### Elastic constant C13 and shear modulus of crystals that contain chromium

All values below are calculated results, not measurements: elastic constant C13 and shear modulus of 12 crystals that contain chromium, obtained with PET-OMat-S using UPET.

```
crystal     structure  C13 (GPa)  shear modulus (GPa)
Ti2Nb3CrN6       P3m1      196.8                116.8
Zr2CrB2        P4/mbm       98.8                112.7
CrAl5            R-3c       64.5                 66.3
CrNi4            I4/m      164.6                104.1
Cr2W3MoN6          R3      217.2                220.9
NbCrW2As2        P4mm       67.5                100.9
CrInFeO4          R3m       94.9                 27.3
Ti2CrWC4         R-3m      160.6                158.1
CrPd4            I4/m      109.3                 57.4
CrPt4            I4/m      176.0                 80.5
Cr2AlN       P6_3/mmc      150.4                 66.5
CrIr3Si4           R3       66.0                 47.3
```

The highest shear modulus in the table belongs to Cr2W3MoN6 (220.9 GPa), the lowest to CrInFeO4 (27.3 GPa). There is a positive tendency between shear modulus and elastic constant C13. Where the shear modulus is higher, the elastic constant C13 is mostly higher too. Compare Zr2CrB2 with CrPt4: shear modulus 112.7 GPa against 80.5 GPa, so Zr2CrB2 has the higher shear modulus. Its elastic constant C13, 98.8 GPa, is still lower than the 176.0 GPa of CrPt4. CrAl5 and Cr2AlN have nearly the same shear modulus (66.3 GPa and 66.5 GPa) but clearly different elastic constant C13 (64.5 GPa and 150.4 GPa). The 3 crystals that contain tungsten have a mean shear modulus of 160.0 GPa, the rest a mean of 75.4 GPa.